The table lists the change in volume per atom, substitution energy and density of states near the Fermi level of 11 silicon-doped crystals that contain carbon, calculated with r2SCAN in VASP.

```
crystal    crystal structure                      defect  change in volume (%)  substitution energy (eV)  DOS within 0.4 eV of the Fermi level (states/eV per atom)
Hf2TiCN2                P3m1  Si-doped, cell of 24 atoms                  4.80                      3.99                                                       0.28
Zr2HfCN2               P-3m1  Si-doped, cell of 24 atoms                  4.16                      3.94                                                       0.29
ZrTiCN                   R3m  Si-doped, cell of 28 atoms                  4.05                      3.62                                                       0.31
Cr23C6                 Fm-3m  Si-doped, cell of 29 atoms                  3.75                      1.82                                                       0.83
TiMoCN                  P3m1  Si-doped, cell of 32 atoms                  3.60                      2.31                                                       0.47
Hf2InC              P6_3/mmc  Si-doped, cell of 32 atoms                  3.08                      3.27                                                       0.28
Hf3TiC4                Pm-3m  Si-doped, cell of 32 atoms                  3.00                      3.11                                                       0.14
HfNbC2                 P-6m2  Si-doped, cell of 36 atoms                  2.90                      1.86                                                       0.36
Ti4AlGeC2              P-6m2  Si-doped, cell of 32 atoms                 −0.39                      0.15                                                       0.38
TiNbAlC                P-6m2  Si-doped, cell of 32 atoms                 −0.83                      0.15                                                       0.36
Ti4AlAsC2              P-6m2  Si-doped, cell of 32 atoms                 −1.03                     −0.28                                                       0.46
```

- Si-doped Cr23C6 has the highest density of states near the Fermi level, at 0.83 states/eV per atom. Si-doped Hf3TiC4 has the lowest, at 0.14 states/eV per atom.
- There is a general tendency for the density of states near the Fermi level to be lower in crystals where the substitution energy is higher.
- Compare Si-doped TiMoCN and Si-doped TiNbAlC: the substitution energy of Si-doped TiMoCN is higher (2.31 eV against 0.15 eV), while its density of states near the Fermi level of 0.47 states/eV per atom is higher than the 0.36 states/eV per atom of Si-doped TiNbAlC.
- The mean density of states near the Fermi level is 0.27 states/eV per atom for the 5 crystals that contain hafnium and 0.47 states/eV per atom for all others.

The pure elements serve as the reservoir for added or removed atoms, and all defects are neutral.